Crystals of two elements: density and volume per atom

We compute the density and volume per atom of 9 crystals of two elements with PBE, using the unnamed code, and collect the results in the table.

| crystal | structure | density (g/cm³) | volume per atom (Å³) |
|---|---|---|---|
| Li2Sc | antifluorite | 1.21 | 26.96 |
| Cd6Te | P-31m | 6.99 | 27.23 |
| Co5W | P4/mmm | 11.28 | 11.74 |
| Mn2Zn | antifluorite | 5.81 | 16.70 |
| Y3Si5 | P-62m | 4.29 | 19.70 |
| MoSb2 | CdI2 type | 8.31 | 22.62 |
| LiP2 | P6_422 | 2.24 | 17.00 |
| AlH4 | P6/mmm | 1.17 | 8.78 |
| Fe3Pb | Fm-3m | 10.73 | 14.50 |

The volume per atom ranges from 8.78 Å³ for AlH4 to 27.23 Å³ for Cd6Te. Sorting by the volume per atom leaves the density without any clear pattern. Dividing the mean atomic mass (in u) by the volume per atom (in Å³) and multiplying by 1.6605 yields the density in g/cm³. A volume per atom of 26.96 Å³ for Li2Sc and 27.23 Å³ for Cd6Te puts the two close together, but the density sets them apart: 1.21 g/cm³ against 6.99 g/cm³.